Computed elastic constant C13, shear modulus, elastic constant C44 and elastic constant C12 for a set of crystals that contain iridium

The following data cover 13 crystals that contain iridium. For each crystal they give the elastic constant C13, shear modulus, elastic constant C44 and elastic constant C12, calculated with MACE-MPA-0 in MACE.

| crystal | C13 (GPa) | shear modulus (GPa) | C44 (GPa) | C12 (GPa) |
|---|---|---|---|---|
| AlRhIr (P3m1) | 143.72 | 96.8 | 81.36 | 145.8 |
| IrMo (R-3m) | 189.36 | 139.3 | 141.52 | 212.3 |
| Ni3IrSi4 (R3) | 154.78 | 61.8 | 63.46 | 151.8 |
| TiAlIr (I4mm) | 119.13 | 73.3 | 75.14 | 136.7 |
| IrO2 (rutile) | 192.93 | 81.3 | 99.92 | 250.5 |
| CoIrRu (P3m1) | 137.14 | 167.8 | 141.54 | 199.3 |
| TiIrRuW (P4mm) | 209.89 | 56.3 | 109.20 | 199.4 |
| FeCoIr6 (P4/mmm) | 227.86 | 193.7 | 232.26 | 223.9 |
| Co2NiIr (P3m1) | 131.25 | 107.7 | 83.06 | 196.5 |
| TaCo2Ir (P4/mmm) | 208.82 | 146.0 | 179.40 | 236.3 |
| CrIr (P4/mmm) | 158.05 | 176.9 | 196.20 | 69.7 |
| PdIrRuSi6 (P3m1) | 140.44 | 18.3 | 11.81 | 156.0 |
| NiCu2Ir (P3m1) | 113.41 | 72.3 | 57.84 | 180.4 |

In most cases, a higher shear modulus goes with a higher elastic constant C44. AlRhIr runs against this tendency when compared with TiIrRuW. Its shear modulus is higher, with 96.8 GPa as opposed to 56.3 GPa. Its elastic constant C44, however, is lower, with 81.36 GPa as opposed to 109.20 GPa. The shear modulus ranges from 18.3 GPa for PdIrRuSi6 to 193.7 GPa for FeCoIr6. Averaged over the 4 crystals that contain cobalt, the shear modulus is 153.8 GPa. For the rest of the table the mean is 86.3 GPa.